I ran r2SCAN calculations in VASP for 11 crystals of three elements, and the table gives their elastic constant C33, effective electron mass and band gap.

| crystal | structure | C33 (GPa) | electron mass (mₑ) | band gap (eV) |
|---|---|---|---|---|
| AlBiO3 | R3c | 248 | 0.38 | 3.362 |
| Ga4AsP3 | I-42m | 136 | 0.36 | 1.701 |
| Si5GeSn2 | P-42m | 129 | 0.14 | 0.425 |
| AlIn4Sb5 | I-4m2 | 67 | 0.02 | 0.364 |
| CsMgBi | P4/nmm | 23 | 0.12 | 0.982 |
| KGeSb | P6_3mc | 45 | 0.09 | 0.496 |
| BaCu2S2 | I4/mmm | 115 | 0.29 | 0.749 |
| GaAgSe2 | I-42d | 68 | 0.10 | 0.807 |
| Cu2HgBr4 | I-42m | 22 | 0.17 | 0.325 |
| TiCdN2 | I-42d | 181 | 0.73 | 2.164 |
| Mg2GeO4 | I-42d | 150 | 0.37 | 3.912 |

At the top of the elastic constant C33 range is AlBiO3 with 248 GPa, and at the bottom is Cu2HgBr4 with 22 GPa. Crystals with a larger effective electron mass mostly have a higher elastic constant C33 as well. An exception to this is Cu2HgBr4. Its effective electron mass (0.17 mₑ) is larger than that of AlIn4Sb5 (0.02 mₑ), yet its elastic constant C33 (22 GPa) is lower than the 67 GPa of AlIn4Sb5.